Point defects in crystals that contain nitrogen, computed density of states near the Fermi level and outward shift of the neighbours

For 10 point defects in crystals that contain nitrogen, density of states near the Fermi level and outward shift of the neighbours were computed. The method was LDA, and the program was VASP. The table shows the results.

| crystal | crystal structure | defect | DOS within 0.4 eV of the Fermi level (states/eV per atom) | mean outward shift of neighbours (Å) |
|---|---|---|---|---|
| ZrTiN2 | R-3m | N vacancy, cell of 27 atoms | 0.384 | 0.086 |
| HfN | rock salt | Hf vacancy, cell of 31 atoms | 0.279 | 0.052 |
| Ti4ZnSnN2 | P-6m2 | N vacancy, cell of 31 atoms | 0.622 | 0.037 |
| Hf5CN4 | R-3m | Hf vacancy (site 3 of 3), cell of 29 atoms | 0.235 | 0.072 |
| Ti2CN | R-3m | N vacancy, cell of 27 atoms | 0.288 | 0.080 |
| TiMoN2 | P-6m2 | Ti vacancy, cell of 35 atoms | 0.313 | 0.084 |
| Ti4CN | Cmmm | N vacancy, cell of 23 atoms | 0.722 | 0.019 |
| ZrHfCN | R3m | C-on-N antisite, cell of 28 atoms | 0.232 | -0.005 |
| HfWN | P31m | N vacancy (site 1 of 2), cell of 26 atoms | 0.418 | 0.004 |
| HfMoCN | P3m1 | Hf vacancy, cell of 35 atoms | 0.306 | 0.082 |

The N vacancy in ZrTiN2 has the largest outward shift of the neighbours in the table, 0.086 Å. The smallest outward shift of the neighbours belongs to the C-on-N antisite in ZrHfCN, with -0.005 Å. The outward shift of the neighbours and the density of states near the Fermi level show no clear relation in this table.